Distance to the site's neighbours and change in volume per atom in cobalt-doped crystals

The distance to the site's neighbours and change in volume per atom of 15 cobalt-doped crystals were calculated with r2SCAN in the unnamed plane-wave code and are tabulated below.

```
crystal     crystal structure                      defect  mean distance to neighbours (Å)  change in volume (%)
Pt2Si                  I4/mmm  Co-doped, cell of 24 atoms                            2.635                 -1.72
Si13Sn                     R3  Co-doped, cell of 28 atoms                            2.282                 -1.50
Ge                   P4_32_12  Co-doped, cell of 48 atoms                            2.333                 -0.85
TiRu                CsCl type  Co-doped, cell of 32 atoms                            2.641                 -0.69
TiPd3                P6_3/mmc  Co-doped, cell of 48 atoms                            2.689                 -0.63
Ga5Ni                  I4/mcm  Co-doped, cell of 24 atoms                            2.532                 -0.54
AlGaAg2S4                 I-4  Co-doped, cell of 40 atoms                            2.241                 -0.52
ZnS                    P6_3mc  Co-doped, cell of 32 atoms                            2.304                 -0.32
AlCuO2               P6_3/mmc  Co-doped, cell of 32 atoms                            1.922                 -0.20
GaFe3                   Fm-3m  Co-doped, cell of 32 atoms                            2.480                 -0.17
FeNiSb                    R3m  Co-doped, cell of 24 atoms                            2.506                 -0.07
Al2O3                    R-3c  Co-doped, cell of 70 atoms                            1.922                  0.02
CuAu                   P4/mmm  Co-doped, cell of 32 atoms                            2.748                  0.14
Cu2ZnSnSe4                I-4  Co-doped, cell of 32 atoms                            2.409                  0.73
Fe2O3                    R-3c  Co-doped, cell of 40 atoms                            1.926                  8.90
```

The 3 crystals that contain oxygen have a mean distance to the site's neighbours of 1.923 Å, the others one of 2.483 Å. The table shows no clear relation between change in volume per atom and distance to the site's neighbours.